Below are maximum atomic spin moment and gap between filled and empty levels of 6 point defects in crystals that contain aluminium. We calculated them with GPAW 26.7.0 at the PBEsol level. Before these calculations, all structures had been relaxed with PBE.

\begin{tabular}{lrrrr}
\hline
crystal & crystal structure & defect & max. spin moment of an atom (μB) & gap between filled and empty levels (eV) \\
\hline
Al2GaInO6 & R3 & Pb-doped, cell of 40 atoms & 0.204 & 0.000 \\
AlGa3O6 & R3 & Pb-doped, cell of 40 atoms & 0.207 & 0.000 \\
Al2O3 & R-3 & 6.25\% Ge & 0.284 & 0.175 \\
HfAl2CdO6 & P-3m1 & Ag-doped, cell of 40 atoms & 0.444 & 0.000 \\
ScAlO3 & Cm & 16.7\% Ti & 0.535 & 0.462 \\
GaAlN2 & Pmc2\_1 & Fe-doped, cell of 32 atoms & 3.658 & 1.123 \\
\hline
\end{tabular}

In this table, maximum atomic spin moment and gap between filled and empty levels tend to rise together. The tendency does not hold for Ag-doped HfAl2CdO6 compared with Al2O3 with 6.25% Ge. Ag-doped HfAl2CdO6 has the larger maximum atomic spin moment, 0.444 μB against 0.284 μB. Its gap between filled and empty levels of 0.000 eV is still smaller than the 0.175 eV of Al2O3 with 6.25% Ge.